Listed below are 9 point defects in crystals that contain molybdenum together with their maximum shift of a host atom and density of states near the Fermi level. Each value comes from a calculation with PBEsol in VASP.

| crystal | crystal structure | defect | max. shift of a host atom (Å) | DOS within 0.4 eV of the Fermi level (states/eV per atom) |
|---|---|---|---|---|
| AlGaMo6 | Pm-3 | Al-on-Ga antisite, cell of 32 atoms | 0.003 | 0.434 |
| WMoN2 | P-6m2 | W-on-Mo antisite, cell of 32 atoms | 0.021 | 0.519 |
| TaMoC2 | P-6m2 | C vacancy, cell of 35 atoms | 0.036 | 0.451 |
| Ti2Mo2C3 | R3m | C vacancy (site 2 of 3), cell of 27 atoms | 0.075 | 0.567 |
| TaMoS4 | – | Ta-on-Mo antisite, sheet, cell of 36 atoms | 0.076 | 0.475 |
| WMoAs2P2 | Cm | Mo vacancy, cell of 35 atoms | 0.124 | 0.277 |
| PtMoO4 | Cmmm | O vacancy (next to 1 Mo and 2 Pt), cell of 23 atoms | 0.177 | 0.323 |
| Nb3MoCN2 | I4mm | N-on-C antisite, cell of 35 atoms | 0.188 | 0.492 |
| HfMo2 | cubic Laves | C interstitial, cell of 25 atoms | 0.528 | 0.620 |

In this table, the density of states near the Fermi level and the maximum shift of a host atom show no clear relation to each other. At the upper end of the maximum shift of a host atom values is the C interstitial in HfMo2, with 0.528 Å. At the lower end is the Al-on-Ga antisite in AlGaMo6, with 0.003 Å.